The table below lists the work function and surface energy of 7 films that contain gallium, all calculated with PBE in GPAW.

\begin{tabular}{lrrrr}
\hline
crystal & crystal structure & film & work function (eV) & surface energy (J/m²) \\
\hline
Mn2GaSi(100) & Pmn2\_1 & 5.8 Å & 4.5 & 1.3 \\
YGa2(11-20) & P6/mmm & 6.4 Å & 4.2 & 1.2 \\
GaIr(110) & CsCl type & 10.8 Å & 4.9 & 1.1 \\
GaCo2As(001) & P2\_1 & 4.7 Å & 4.5 & 1.1 \\
SrZrGaSb(010) & Amm2 & 4.2 Å & 3.8 & 1.1 \\
AlGa2SbAs2(010) & Imm2 & 6.3 Å & 4.8 & 0.6 \\
Ga2In3Te3Se2(001) & C2/m & 13.5 Å & 4.2 & 0.2 \\
\hline
\end{tabular}

For these crystals, knowing the work function tells you little about the surface energy. In terms of work function, SrZrGaSb(010) sits at the low end with 3.8 eV and GaIr(110) at the high end with 4.9 eV.